We used UPET 0.3.1 with PET-OMAD-S to calculate the Grüneisen parameter, lattice parameter a and bulk modulus of 9 crystals of space group P-43m that contain antimony, and the table summarizes what came out.

| crystal | Grüneisen parameter at 300 K | a (Å) | bulk modulus (GPa) |
|---|---|---|---|
| In3BSb4 | 0.804 | 6.185 | 52 |
| Ga4SbP3 | 0.716 | 5.605 | 69 |
| Mg4Ag3PdSb4 | 1.960 | 6.415 | 66 |
| Mg4Ag4Bi3Sb | 1.915 | 6.593 | 56 |
| B4Sb3P | 0.638 | 5.040 | 115 |
| Mg4AgPd3Sb4 | 1.785 | 6.314 | 78 |
| NbV3Fe4Sb4 | 1.524 | 5.773 | 160 |
| Mg4Ni3AgSb4 | 1.617 | 6.125 | 80 |
| In4Sb3As | 0.753 | 6.410 | 43 |

On the whole, crystals with a larger lattice parameter a tend to have a lower bulk modulus, although the trend is not without exceptions. Mg4Ag3PdSb4 and In3BSb4 go against this tendency: with a lattice parameter a of 6.415 Å, Mg4Ag3PdSb4 exceeds In3BSb4 (6.185 Å) in this respect, yet its bulk modulus, 66 GPa, is higher than that of In3BSb4, 52 GPa. Mg4Ag4Bi3Sb likewise breaks the pattern when set beside In4Sb3As. With 6.593 Å, its lattice parameter a is larger than the 6.410 Å of In4Sb3As, but its bulk modulus (56 GPa) is higher than that of In4Sb3As (43 GPa). Of all the crystals listed, NbV3Fe4Sb4 has the highest bulk modulus (160 GPa) and In4Sb3As the lowest (43 GPa).